For 7 crystals of space group Fmm2 I calculated the density and mean nearest-neighbour distance with PBEsol, using VASP. The results are in the table. Mean atomic mass is taken from the formula and is not an output of the runs.

```
crystal	mean atomic mass (u)	density (g/cm³)	mean nearest-neighbour distance (Å)
Ba4Mg2In2Si3Ge	82.04	4.5	2.95
Ti2V2SiGe3	55.45	6.3	2.61
Ti2V2Si3Ge	44.31	5.3	2.58
LaNi2SiGe	71.40	7.2	2.49
TaNbV2Ni12	67.50	9.9	2.45
Mg3ZnSe2S2	45.04	3.2	2.42
CoCu2SnSe4	77.58	5.9	2.37
```

The density ranges from 3.2 g/cm³ for Mg3ZnSe2S2 to 9.9 g/cm³ for TaNbV2Ni12. In this set, knowing the density of a crystal tells me little about its mean atomic mass. Taking only the 3 crystals that contain vanadium, I get a mean density of 7.2 g/cm³, against 5.2 g/cm³ for all other entries.